# A table of computed formation energy and volume per atom for crystals that contain gallium

We calculated the formation energy and volume per atom of 9 crystals that contain gallium with MACE-MPA-0. The runs were done in MACE. The table below collects the results. The calculations do not produce the mean atomic mass. We obtain it from the formula of each crystal.

| crystal | structure | formation energy (eV/atom) | mean atomic mass (u) | volume per atom (Å³) |
|---|---|---|---|---|
| ScAlGa2N4 | Cmm2 | -0.76 | 33 | 9.9 |
| GaInO2 | P6_3/mmc | -1.51 | 54 | 13.4 |
| Al3Ga3Bi2SbAs3 | Cm | -0.18 | 88 | 27.3 |
| ZnGa2O4 | spinel | -1.94 | 38 | 10.8 |
| AlGaIn2As2N2 | Pm | -0.23 | 63 | 19.0 |
| Al6GaSbAs6 | R3m | -0.41 | 57 | 24.2 |
| Ga2BP3 | P3m1 | -0.17 | 41 | 17.7 |
| AlGaO3 | R3c | -2.58 | 29 | 9.3 |
| Ga2InSbN2 | Imm2 | -0.08 | 67 | 17.4 |

Crystals with a higher formation energy tend to have a higher mean atomic mass. The trend is not strict. The trend does not hold for Ga2BP3 and AlGaIn2As2N2. Ga2BP3 has a formation energy of -0.17 eV/atom, which is higher than the -0.23 eV/atom of AlGaIn2As2N2. Its mean atomic mass of 41 u is still lower than the 63 u of AlGaIn2As2N2.